**Calculated gap between filled and empty levels, distance to the site's neighbours and change in volume per atom for ruthenium-doped crystals that contain oxygen**

Below are 9 ruthenium-doped crystals that contain oxygen with their gap between filled and empty levels, distance to the site's neighbours and change in volume per atom. All values were calculated in the unnamed code at the r2SCAN level.

| crystal | crystal structure | defect | gap between filled and empty levels (eV) | mean distance to neighbours (Å) | change in volume (%) |
|---|---|---|---|---|---|
| LiNbO3 | R3c | Ru-doped, cell of 40 atoms | 1.4 | 1.96 | −0.952 |
| MgTa2O6 | P4_2/mnm | Ru-doped, cell of 36 atoms | 1.4 | 1.96 | −0.753 |
| KNbO3 | Amm2 | Ru-doped, cell of 40 atoms | 1.3 | 1.98 | −1.365 |
| SnO2 | P4_2/mnm | Ru-doped, cell of 24 atoms | 0.9 | 2.01 | −1.400 |
| Al2O3 | R-3c | Ru-doped, cell of 70 atoms | 0.9 | 2.03 | 1.103 |
| Ta2O5 | Cmmm | Ru-doped, cell of 28 atoms | 0.9 | 1.94 | −0.969 |
| V2O5 | Pmmn | Ru-doped, cell of 28 atoms | 0.6 | 1.89 | −0.446 |
| ZrO2 | P2_1/c | Ru-doped, cell of 24 atoms | 0.5 | 2.15 | −0.809 |
| LaNbO4 | I4_1/a | Ru-doped, cell of 48 atoms | 0.4 | 1.83 | 0.014 |

Range of distance to the site's neighbours: from 1.83 Å for Ru-doped LaNbO4 up to 2.15 Å for Ru-doped ZrO2. In this table the distance to the site's neighbours and the change in volume per atom show no clear relation.